**Worked example: Poisson's ratio, longitudinal speed of sound and maximum zone-centre phonon frequency without LO shift of crystals of space group P3m1**

The table holds calculated Poisson's ratio, longitudinal speed of sound and maximum zone-centre phonon frequency without LO shift for 16 crystals of space group P3m1. The method was Stillinger-Weber, and the program was LAMMPS 22 Jul 2025.

```
crystal       Poisson's ratio  longitudinal speed of sound (km/s)  max. phonon at Γ, no LO shift (cm⁻¹)
Hg4Te2SeS              0.3499                               2.946                                   323
Hg6Te2Se3S             0.3473                               2.956                                   326
Zn3Hg3Te4Se2           0.3507                               3.154                                   305
Hg6TeS5                0.3516                               3.405                                   345
Cd3HgTeSe3             0.2871                               3.560                                   253
Zn4Hg4Te5S3            0.3613                               3.573                                   433
Cd5HgTe3S3             0.2912                               3.727                                   347
ZnCd3Te2Se2            0.2895                               3.765                                   270
Cd4Te2SeS              0.2779                               3.799                                   343
Zn2Hg2TeSe2S           0.3388                               3.819                                   403
ZnHg2S3                0.3496                               4.198                                   446
Cd7HgTe2S6             0.2695                               4.211                                   368
Zn4Hg2SeS5             0.3591                               4.484                                   457
Zn6Se5S                0.3137                               4.610                                   438
Zn2Cd3HgS6             0.2915                               4.910                                   445
Zn4Te2SeS              0.3244                               5.013                                   414
```

- Of all the crystals, Zn4Hg2SeS5 has the highest maximum zone-centre phonon frequency without LO shift. It is 457 cm⁻¹. At the other end stands Cd3HgTeSe3, with 253 cm⁻¹.
- Sort the crystals by longitudinal speed of sound. The maximum zone-centre phonon frequency without LO shift then mostly grows as well. So a higher longitudinal speed of sound tends to mean a higher maximum zone-centre phonon frequency without LO shift.
- Not every pair follows the trend. Take ZnCd3Te2Se2 and Hg6TeS5, with a longitudinal speed of sound of 3.765 km/s and 3.405 km/s. The maximum zone-centre phonon frequency without LO shift values are 270 cm⁻¹ and 345 cm⁻¹. So the maximum zone-centre phonon frequency without LO shift of ZnCd3Te2Se2 is lower, against the trend.
- Compare Zn4Te2SeS and ZnHg2S3 as well. The longitudinal speed of sound is 5.013 km/s for Zn4Te2SeS and 4.198 km/s for ZnHg2S3. The higher longitudinal speed of sound thus belongs to Zn4Te2SeS. Even so, the maximum zone-centre phonon frequency without LO shift of Zn4Te2SeS (414 cm⁻¹) is lower than that of ZnHg2S3 (446 cm⁻¹).
- Going down the group in Zn4Te2SeS 414 cm⁻¹, Cd4Te2SeS 343 cm⁻¹, Hg4Te2SeS 323 cm⁻¹, the maximum zone-centre phonon frequency without LO shift falls step by step.
- Now group the crystals. Those that contain sulfur number 13. Their maximum zone-centre phonon frequency without LO shift averages 391 cm⁻¹, against 276 cm⁻¹ for the others.
- Cd3HgTeSe3 and Zn4Hg4Te5S3 have nearly the same longitudinal speed of sound, 3.560 km/s and 3.573 km/s. Their maximum zone-centre phonon frequency without LO shift differs clearly: 253 cm⁻¹ against 433 cm⁻¹.